Below are 9 crystals that contain germanium. Their transverse speed of sound, mean nearest-neighbour distance and Poisson's ratio were calculated with Tersoff. The program was LAMMPS 22 Jul 2025. The mean atomic mass comes from the formula alone. No calculation was needed for it.

```
crystal  structure  transverse speed of sound (km/s)  mean nearest-neighbour distance (Å)  mean atomic mass (u)  Poisson's ratio
SiGe            Pm                             3.778                                2.381                 50.36           0.2328
Si5Ge3       P-43m                             3.955                                2.375                 44.79           0.2419
Si11Ge          C2                             4.487                                2.356                 31.80           0.2681
Si5Ge9         R3m                             3.615                                2.402                 56.72           0.2215
Si9Ge         Imm2                             4.446                                2.356                 32.54           0.2667
Si9Ge          R3m                             4.445                                2.356                 32.54           0.2669
SiGe         P-3m1                             3.786                                2.382                 50.36           0.2317
Si3Ge5        Amm2                             3.222                                2.397                 55.93           0.2659
Si7Ge        P-43m                             4.391                                2.359                 33.65           0.2643
```

Crystals with a higher mean atomic mass mostly have a lower transverse speed of sound. An exception is Si5Ge9. Its mean atomic mass of 56.72 u is higher than the 55.93 u of Si3Ge5. Its transverse speed of sound of 3.615 km/s is higher than the 3.222 km/s of Si3Ge5. The transverse speed of sound ranges from 3.222 km/s for Si3Ge5 to 4.487 km/s for Si11Ge.